We have now calculated the band gap and mean nearest-neighbour distance for 13 crystals that contain oxygen, using B1WC in VASP, and the results are collected in the table. The mean atomic mass is not a calculated result. It follows directly from the formula.

| crystal | structure | band gap (eV) | mean atomic mass (u) | mean nearest-neighbour distance (Å) |
|---|---|---|---|---|
| AlGaO3 | R3c | 5.73 | 28.9 | 1.87 |
| ScAlGa2O6 | R3 | 5.45 | 30.7 | 1.91 |
| ZnO | wurtzite | 2.21 | 40.7 | 1.96 |
| BaTiO3 | R-3 | 5.11 | 46.6 | 2.04 |
| ZnCdSn2O6 | R3 | 2.54 | 51.1 | 2.05 |
| ZnCdO2 | Cm | 1.35 | 52.4 | 2.01 |
| CdSnO3 | R3c | 2.32 | 55.8 | 2.07 |
| Ba2TaAlO6 | Fm-3m | 5.07 | 57.9 | 2.13 |
| ZnCd5O6 | P31m | 1.01 | 60.3 | 2.09 |
| BaSnO3 | cubic perovskite | 2.53 | 60.8 | 2.22 |
| Sr3SiO | Imma | 0.73 | 61.4 | 2.64 |
| Sr6Si2SO | C2/m | 1.27 | 63.0 | 2.69 |
| CdO | wurtzite | 0.90 | 64.2 | 2.18 |

As a rough rule here, the higher the mean atomic mass, the smaller the band gap. The trend does not hold for Ba2TaAlO6 compared with ZnO. With 57.9 u against 40.7 u, Ba2TaAlO6 has the higher mean atomic mass, but its band gap of 5.07 eV is larger than that of ZnO, which is 2.21 eV.